Results for crystals of space group P6/mmm: volume per atom and density

Scope: 13 crystals of space group P6/mmm. Quantities: volume per atom and density. All were calculated with PBE in the unnamed code. As a rule, PBE slightly overestimates volumes, so it slightly underestimates densities.

| crystal | volume per atom (Å³) | density (g/cm³) |
|---|---|---|
| Ba | 62.2 | 3.67 |
| GaIn3As2 | 28.4 | 5.49 |
| CsGe3 | 28.4 | 5.13 |
| Cd2As | 22.5 | 7.36 |
| NaBe5H | 21.0 | 0.78 |
| GaAs5 | 20.7 | 5.94 |
| Nb2SiO3 | 18.3 | 3.97 |
| Pt2Ru | 16.2 | 16.73 |
| Li3Os | 13.6 | 6.42 |
| Si3C | 12.8 | 3.11 |
| MgSi2N2 | 12.6 | 2.86 |
| WC2 | 9.0 | 12.82 |
| BF | 7.0 | 3.53 |

Pt2Ru has the highest density in the table, at 16.73 g/cm³. NaBe5H has the lowest, at 0.78 g/cm³. The volume per atom does not follow the density in any clear way in this set. Density follows from two numbers: mean atomic mass and volume per atom. Divide the first by the second. If mass is in u and volume in Å³, a factor of 1.6605 gives g/cm³.